## Elemental crystals: calculated density and volume per atom

The following table gathers calculated values of the density and volume per atom for 13 elemental crystals. All of them come from revPBE calculations carried out in VASP. With revPBE, the volumes are usually a little larger than measured, and the densities correspondingly a little too low.

```
crystal  structure  density (g/cm³)  volume per atom (Å³)
B            Pm-3n              2.9                  6.22
Ni             hcp              8.8                 11.13
Ni        P6_3/mmc              8.7                 11.15
H           I4/mmm              0.1                 15.73
Ti             fcc              4.5                 17.76
Li           Pm-3m              0.5                 21.22
Hg             bcc             12.1                 27.53
Sn            Immm              6.9                 28.65
Te           Pm-3n              7.1                 29.74
In           Pm-3m              6.2                 30.60
La          P6/mmm              6.0                 38.63
Sb         diamond              4.6                 43.90
Cs             bcc              1.7                128.30
```

Knowing the density of a crystal here tells us little about its volume per atom, since the two do not appear to be related in any clear way. In g/cm³, the density is 1.6605 times the mean atomic mass in u divided by the volume per atom in Å³.